A computational survey of change in volume per atom, density of states near the Fermi level and distance to the site's neighbours in point defects in crystals that contain tungsten

Using PBEsol within GPAW, we calculated the change in volume per atom, density of states near the Fermi level and distance to the site's neighbours of 7 point defects in crystals that contain tungsten. The results are collected in the table.

| crystal | crystal structure | defect | change in volume (%) | DOS within 0.4 eV of the Fermi level (states/eV per atom) | mean distance to neighbours (Å) |
|---|---|---|---|---|---|
| WSi2 | I4/mmm | 25% Sn, +2% biaxial strain in the (001) plane | 6.2 | 0.2 | 2.7255 |
| W3MoSi8 | Cmmm | As-doped, cell of 24 atoms | 1.0 | 0.2 | 2.6505 |
| Al5CuWMo | P4/mmm | Zn-doped, cell of 32 atoms | -0.2 | 0.2 | 2.7776 |
| WMoSi2Ge2 | P4mm | V-doped, cell of 24 atoms | -0.6 | 0.2 | 2.6296 |
| WB2 | P6_3/mmc | 12.5% C | -0.6 | 0.4 | 1.6908 |
| TaWMoP3 | Amm2 | 6.67% C | -1.8 | 0.4 | 2.3203 |
| W2B | I4/mcm | 25% Mn | -5.8 | 0.6 | 2.6955 |

- The change in volume per atom ranges from -5.8 % for W2B with 25% Mn to 6.2 % for WSi2 with 25% Sn.
- Crystals with a higher density of states near the Fermi level tend to have a smaller change in volume per atom.
- For the 3 entries that contain silicon, the mean change in volume per atom amounts to 2.2 %, as against -2.1 % for the rest.